Formation energy, density and volume per atom of crystals that contain carbon, calculated values

I computed the formation energy, density and volume per atom for 11 crystals that contain carbon with PET-MAD-S 1.6, using UPET 0.3.1, and collect the results in the following table. I did not calculate the mean atomic mass. It is fixed by the chemical formula alone.

```
crystal    structure  formation energy (eV/atom)  mean atomic mass (u)  density (g/cm³)  volume per atom (Å³)
Zr2CN           Imma                       −1.58                 52.12             6.87                 12.60
Ta3Mo2C5        Immm                       −0.40                 79.48            12.22                 10.80
HfTa3C2         C2/m                       −0.73                124.23            14.44                 14.28
Nb4CN3        Pmn2_1                       −1.17                 53.21             8.13                 10.86
Nb6AlSiC4      P-6m2                       −0.65                 55.05             6.87                 13.30
Ta5VC6          Pmmm                       −0.70                 85.65            13.21                 10.77
V2SiC           R-3m                       −0.53                 35.49             5.19                 11.37
TiTa2VC2          Pm                       −0.70                 80.79            10.43                 12.87
Nb2W2CN3        Cmmm                       −0.48                 75.94            11.81                 10.68
GaAgB4C4        P2/m                        0.13                 26.89             4.36                 10.24
Ta5MoC6        P-3m1                       −0.60                 89.40            13.53                 10.97
```

In most cases, the crystal with the higher mean atomic mass also has the higher density. One counterexample is Nb6AlSiC4 compared with Nb4CN3. Its mean atomic mass is higher (55.05 u versus 53.21 u), while its density is lower (6.87 g/cm³ versus 8.13 g/cm³). I find Nb6AlSiC4 less dense than Nb4CN3 despite its heavier atoms. This follows from the room each atom occupies, 13.30 Å³ in Nb6AlSiC4 against 10.86 Å³ in Nb4CN3.